### Calculated maximum gap near the Fermi level and change in volume per atom for point defects in crystals that contain sulfur

What follows is a table of maximum gap near the Fermi level and change in volume per atom for 10 point defects in crystals that contain sulfur, all of it calculated with r2SCAN+rVV10 in the unnamed plane-wave code.

```
crystal,crystal structure,defect,max. gap near the Fermi level (eV),change in volume (%)
Cu2ZnSnS4,I-4,"Se-doped, cell of 32 atoms",0.22,1.867
ZnHgS2,P3m1,"P-doped, cell of 36 atoms",0.46,-0.086
S,P3_221,"Co-doped, cell of 27 atoms",0.71,-1.169
Sb2S3,Pnma,"Co-doped, cell of 40 atoms",0.88,-1.127
Ge2SeS,Pm,12.5% As,0.88,-1.653
ScZrAgS4,Imma,"Cl-doped, cell of 28 atoms",0.95,0.239
ZrS2,CdI2 type,"Cd-doped, cell of 27 atoms",1.18,-2.732
InS,Pnnm,"Ge-doped, cell of 32 atoms",1.27,4.800
PdGeS3,C2/m,25% Pt,1.31,0.154
ZnS,wurtzite,"B-doped, cell of 36 atoms",2.66,-1.989
```

Knowing the maximum gap near the Fermi level of a crystal in this table does not help much in guessing its change in volume per atom. Ge-doped InS has the largest change in volume per atom here (4.800 %), while Cd-doped ZrS2 sits at the other end with -2.732 %.